## Crystals of four elements: Debye temperature, elastic constant C44, elastic constant C33 and formation energy

This data set contains 18 crystals of four elements. For each, UPET with PET-OMat-S provides the calculated Debye temperature, elastic constant C44, elastic constant C33 and formation energy.

```
crystal      structure  elastic Debye temperature (K)  C44 (GPa)  C33 (GPa)  formation energy (eV/atom)
Hf2TiCN2         P-3m1                          569.6        173     449.01                       −1.53
CsSnI2Cl        P4/mmm                          133.4          5      42.81                       −1.25
Al3CoPtIr         P4mm                          325.3        104     199.65                       −0.82
SrZnGaPt           R3m                          198.4         15      76.69                       −0.63
HfCrW2N2          P4mm                          459.5        135     466.08                       −0.60
TaCrMo4N6         P3m1                          682.0        255     699.95                       −0.57
Si4GePbN8          I-4                          672.5        143     284.71                       −0.48
TaNbMoC2           R3m                          492.8        105     426.51                       −0.46
Ti3TaNb4Ru8       P4mm                          369.7         76     296.39                       −0.41
ZrHfSiC         P4/mmm                          383.7         42     316.37                       −0.39
NaEuInHg        P4/nmm                          142.0         18      34.69                       −0.35
LiLu2ZnIn2       P-6m2                          223.3         28      75.39                       −0.34
GeSnTeS            R3m                          197.5         23      30.13                       −0.24
Hf2VMn4W          R-3m                          347.6        101     267.33                       −0.16
Sc2V2CuPt       P4/mmm                          274.5         62     112.84                       −0.13
FeCo3Ni3Pd        P4mm                          427.9        108     249.93                        0.00
CdNi2Ag2Ge       P-6m2                          246.9         22     168.67                        0.06
VMoSi2C4          P3m1                          631.7         57     397.57                        0.07
```

GeSnTeS shows the lowest elastic constant C33 (30.13 GPa), while TaCrMo4N6 shows the highest (699.95 GPa). Crystals with a higher elastic constant C33 mostly have a higher Debye temperature as well. HfCrW2N2 and Si4GePbN8 run against this tendency: HfCrW2N2 has the higher elastic constant C33 (466.08 GPa against 284.71 GPa), yet its Debye temperature is lower (459.5 K against 672.5 K). The 3 crystals that contain molybdenum have a mean elastic constant C33 of 508.01 GPa. The others average 204.71 GPa.